For this report I calculated the density of states near the Fermi level, net spin moment per atom and degree of spin polarisation near the Fermi level of 16 crystals of four elements, using PBE in VASP, and the results are gathered in the table below. All structures had first been relaxed with LDA, and these relaxed structures were then used for the calculations.

| crystal | DOS within 0.2 eV of the Fermi level (states/eV per atom) | net moment per atom (μB) | degree of spin polarisation (%) |
|---|---|---|---|
| TaNbCrC3 (I4mm) | 0.386 | 0.31 | 5.8 |
| MnFe3NiPt (P3m1) | 1.087 | 1.65 | 8.7 |
| YV2CoH6 (Amm2) | 0.360 | 0.07 | 14.3 |
| La2Mn3AuSi4 (P-4m2) | 0.697 | 0.64 | 20.3 |
| La2MnRuO6 (Fm-3m) | 0.275 | 0.39 | 27.3 |
| Ba2TaRuO6 (P4/mmm) | 0.283 | 0.10 | 28.3 |
| Fe3NiPtRu (P3m1) | 1.155 | 1.19 | 28.8 |
| FeNiPt2Si2 (R-3m) | 0.519 | 0.52 | 34.0 |
| Fe3CoNiPt (P3m1) | 0.867 | 1.72 | 35.0 |
| Ba2TaFeO6 (P4/mmm) | 0.259 | 0.37 | 45.1 |
| YFe2CoH6 (Amm2) | 0.609 | 0.29 | 46.3 |
| Fe3NiPdPt (P3m1) | 0.567 | 1.59 | 49.5 |
| La2CoRuO6 (Fm-3m) | 0.520 | 0.37 | 53.0 |
| CaVPbO4 (I4mm) | 0.276 | 0.12 | 83.4 |
| BaCaVO4 (I4mm) | 0.354 | 0.12 | 83.5 |
| Sr2HfFeO6 (Fm-3m) | 0.341 | 0.20 | 100.0 |

Looking at the net spin moment per atom, the two ends of the range are Fe3CoNiPt at 1.72 μB and YV2CoH6 at 0.07 μB. The data suggest that the net spin moment per atom tends to increase with the density of states near the Fermi level, even if not every crystal follows this. YV2CoH6 and Ba2TaFeO6 are a case where the tendency fails, since YV2CoH6 has the higher density of states near the Fermi level (0.360 states/eV per atom compared with 0.259 states/eV per atom) but a net spin moment per atom that is smaller (0.07 μB compared with 0.37 μB). A further exception is found with YFe2CoH6 and La2MnRuO6. Here YFe2CoH6 has the higher density of states near the Fermi level (0.609 states/eV per atom against 0.275 states/eV per atom), yet its net spin moment per atom is smaller than that of La2MnRuO6 (0.29 μB against 0.39 μB). Taking the 5 crystals that contain platinum on their own gives a mean net spin moment per atom of 1.33 μB, while the rest of the table averages 0.27 μB.

Whether each of these crystals can be made is not something this type of calculation can show, and some of them exist only on paper.